Formation energies of crystals of three elements

Using VASP with PBEsol, we computed the formation energies of 9 crystals of three elements. The table gives the values. The mean atomic mass was not a result of the calculations. It follows from the formula.

```
crystal       structure  mean atomic mass (u)  formation energy (eV/atom)
Li5SbO5            C2/m                 21.50                       -1.97
TiVO4             I-4m2                 27.13                       -2.77
TiMnSi2            P2_1                 39.74                       -0.53
MgAg6Cl8          Fm-3m                 63.67                       -0.72
FeCuSe2           P-42m                 69.33                       -0.11
Ir3RuSi8           C2/m                 75.20                       -0.50
TaAl3Rh2           P4mm                 77.95                       -0.67
GaInPt     half-Heusler                126.54                       -0.48
Sr2Cd5Pt5          Amm2                142.72                       -0.46
```

As a tendency, a higher formation energy went with a higher mean atomic mass in this table. FeCuSe2 and TaAl3Rh2 went against the tendency. The formation energy was higher for FeCuSe2 (-0.11 eV/atom) than for TaAl3Rh2 (-0.67 eV/atom), while the mean atomic mass of FeCuSe2 (69.33 u) was lower than that of TaAl3Rh2 (77.95 u). At the top of the range for formation energy was FeCuSe2 with -0.11 eV/atom. At the bottom was TiVO4 with -2.77 eV/atom.